### Density and volume per atom of selected crystals of space group P6_3/mmc that contain oxygen

For 9 crystals of space group P6_3/mmc that contain oxygen, the density and volume per atom given below were computed with VASP at the PBE level. The mean atomic mass listed in the table is derived from the composition rather than from the calculations.

```json
[
  {"crystal": "LiO", "mean atomic mass (u)": 11.5, "density (g/cm³)": 2.30, "volume per atom (Å³)": 8.28},
  {"crystal": "CaO", "mean atomic mass (u)": 28.0, "density (g/cm³)": 2.78, "volume per atom (Å³)": 16.77},
  {"crystal": "CdO2", "mean atomic mass (u)": 48.1, "density (g/cm³)": 5.23, "volume per atom (Å³)": 15.28},
  {"crystal": "SrO", "mean atomic mass (u)": 51.8, "density (g/cm³)": 4.14, "volume per atom (Å³)": 20.79},
  {"crystal": "TaHO2", "mean atomic mass (u)": 53.5, "density (g/cm³)": 9.52, "volume per atom (Å³)": 9.33},
  {"crystal": "Nb2O", "mean atomic mass (u)": 67.3, "density (g/cm³)": 8.15, "volume per atom (Å³)": 13.71},
  {"crystal": "BaO", "mean atomic mass (u)": 76.7, "density (g/cm³)": 4.94, "volume per atom (Å³)": 25.78},
  {"crystal": "In2Te2O", "mean atomic mass (u)": 100.2, "density (g/cm³)": 6.78, "volume per atom (Å³)": 24.54},
  {"crystal": "InBiO", "mean atomic mass (u)": 113.3, "density (g/cm³)": 8.80, "volume per atom (Å³)": 21.37}
]
```

The volume per atom ranges from 8.28 Å³ for LiO to 25.78 Å³ for BaO. A higher mean atomic mass is, for the most part, accompanied by a larger volume per atom.

A counterexample is given by TaHO2 and CaO. With a mean atomic mass of 53.5 u, TaHO2 exceeds CaO (28.0 u) in this respect, but its volume per atom, 9.33 Å³, is smaller than the 16.77 Å³ found for CaO. For CaO 16.77 Å³, SrO 20.79 Å³, BaO 25.78 Å³, the volume per atom increases consistently as the varied element moves down its group.